Using VASP with PBEsol, we obtained the gap between filled and empty levels and maximum shift of a host atom of 6 point defects in crystals that contain sulfur, listed below.

```json
[
  {"crystal": "Cd2HgTeS2", "crystal structure": "P3m1", "defect": "Te-on-Hg antisite, cell of 24 atoms", "gap between filled and empty levels (eV)": 0.05, "max. shift of a host atom (Å)": 1.4},
  {"crystal": "Zn4CdS5", "crystal structure": "R3m", "defect": "S vacancy (site 2 of 5), cell of 29 atoms", "gap between filled and empty levels (eV)": 1.59, "max. shift of a host atom (Å)": 0.6},
  {"crystal": "K2Sb4S7", "crystal structure": "C2/c", "defect": "Sb-on-K antisite, cell of 26 atoms", "gap between filled and empty levels (eV)": 0.00, "max. shift of a host atom (Å)": 0.5},
  {"crystal": "Pb2SeS", "crystal structure": "Pmm2", "defect": "S-on-Se antisite, cell of 32 atoms", "gap between filled and empty levels (eV)": 0.17, "max. shift of a host atom (Å)": 0.1},
  {"crystal": "TiS2", "crystal structure": "Fd-3m", "defect": "S vacancy, cell of 23 atoms", "gap between filled and empty levels (eV)": 0.00, "max. shift of a host atom (Å)": 0.3},
  {"crystal": "CdS", "crystal structure": "P6_3mc", "defect": "Cd interstitial, cell of 33 atoms", "gap between filled and empty levels (eV)": 0.00, "max. shift of a host atom (Å)": 0.3}
]
```

In this table, the maximum shift of a host atom and the gap between filled and empty levels show no clear relation.